Crystals of four elements: shear modulus, bulk modulus and elastic constant C44

The table lists the shear modulus, bulk modulus and elastic constant C44 of 8 crystals of four elements, calculated with SevenNet-l3i5 in SevenNet.

```json
[
  {"crystal": "Hf2TiN2O (I4/mmm)", "shear modulus (GPa)": 83.50, "bulk modulus (GPa)": 244.53, "C44 (GPa)": 50},
  {"crystal": "Sr3FeWO7 (I4mm)", "shear modulus (GPa)": 55.81, "bulk modulus (GPa)": 111.69, "C44 (GPa)": 50},
  {"crystal": "Ba2CoNiTe4 (P4mm)", "shear modulus (GPa)": 12.77, "bulk modulus (GPa)": 35.87, "C44 (GPa)": 8},
  {"crystal": "Ba3HfSn2O9 (P-3m1)", "shear modulus (GPa)": 92.21, "bulk modulus (GPa)": 147.06, "C44 (GPa)": 93},
  {"crystal": "Mg2ZnCdSe4 (P4/mmm)", "shear modulus (GPa)": 30.35, "bulk modulus (GPa)": 65.75, "C44 (GPa)": 31},
  {"crystal": "Hf3Mo3Si2C4 (P-3m1)", "shear modulus (GPa)": 90.02, "bulk modulus (GPa)": 210.21, "C44 (GPa)": 121},
  {"crystal": "Gd2TiAlO6 (P4/mmm)", "shear modulus (GPa)": 84.67, "bulk modulus (GPa)": 197.81, "C44 (GPa)": 73},
  {"crystal": "Na3CaBiSe4 (P-43m)", "shear modulus (GPa)": 6.59, "bulk modulus (GPa)": 27.36, "C44 (GPa)": 5}
]
```

- There is a tendency for a higher elastic constant C44 to go with a higher bulk modulus.
- One counterexample is Ba3HfSn2O9, whose elastic constant C44 of 93 GPa is higher than that of Hf2TiN2O (50 GPa), although its bulk modulus, 147.06 GPa, is lower than the 244.53 GPa of Hf2TiN2O.
- The 3 crystals that contain hafnium have a mean bulk modulus of 200.60 GPa, compared with 87.70 GPa for the others.
- Among these crystals, the bulk modulus is highest for Hf2TiN2O and lowest for Na3CaBiSe4, at 244.53 GPa and 27.36 GPa respectively.